Computed band gap and effective hole mass across crystals that contain gallium

This page gives calculated band gap and effective hole mass for 6 crystals that contain gallium. The calculations were done in FLEUR MaX-R8.1 at the revPBE level. Before these calculations, all structures were relaxed with PBEsol. Unlike the other columns, the mean atomic mass needs no calculation beyond the formula.

| crystal | band gap (eV) | hole mass (mₑ) | mean atomic mass (u) |
|---|---|---|---|
| YGaO3 (R-3c) | 4.224 | 1.308 | 41.33 |
| Y2AlGaO6 (R-3) | 5.069 | 1.093 | 37.05 |
| Sc3GaN4 (C2/m) | 0.616 | 0.474 | 32.58 |
| GaN (wurtzite) | 1.992 | 0.420 | 41.87 |
| Al2GaAsP2 (I-4m2) | 1.586 | 0.272 | 43.43 |
| GaP (zinc blende) | 1.655 | 0.222 | 50.35 |

Of all crystals in the table, YGaO3 has the largest effective hole mass (1.308 mₑ) and GaP the smallest effective hole mass (0.222 mₑ). There is a rough trend that the effective hole mass is smaller where the mean atomic mass is higher. YGaO3 and Sc3GaN4 do not follow this. The mean atomic mass of YGaO3 is higher (41.33 u versus 32.58 u), but its effective hole mass of 1.308 mₑ is larger than the 0.474 mₑ of Sc3GaN4. With a mean atomic mass of 41.33 u for YGaO3 and 41.87 u for GaN, the two are almost equal there, yet the effective hole mass is 1.308 mₑ against 0.420 mₑ.